Computed minimum optical phonon frequency, maximum zone-centre phonon frequency without LO shift and volume per atom of crystals of three elements

The table lists the minimum optical phonon frequency, maximum zone-centre phonon frequency without LO shift and volume per atom of 7 crystals of three elements, all calculated with HSE12 in the unnamed code.

```
crystal           min. optical phonon at Γ (cm⁻¹)  max. phonon at Γ, no LO shift (cm⁻¹)  volume per atom (Å³)
Cu3AsS4 (P-43m)                             68.51                                368.79                  18.4
TiAlAg2 (P4/mmm)                            85.04                                234.18                  16.8
InCuPd2 (I4/mmm)                           120.21                                196.59                  15.3
Fe2PtSi (F-43m)                            169.49                                258.21                  12.9
InNi2Cu (I4/mmm)                           149.59                                241.87                  13.0
TiAlPt2 (P4/mmm)                            81.16                                371.48                  14.6
Ta2VN3 (R32)                               238.67                                662.42                   9.9
```

The volume per atom ranges from 9.9 Å³ for Ta2VN3 to 18.4 Å³ for Cu3AsS4. The volume per atom and the minimum optical phonon frequency broadly run against each other: crystals whose volume per atom is larger mostly have a lower minimum optical phonon frequency. A departure from this is found for TiAlAg2 and TiAlPt2. Although the volume per atom of TiAlAg2 is larger (16.8 Å³ versus 14.6 Å³), its minimum optical phonon frequency is higher (85.04 cm⁻¹ versus 81.16 cm⁻¹).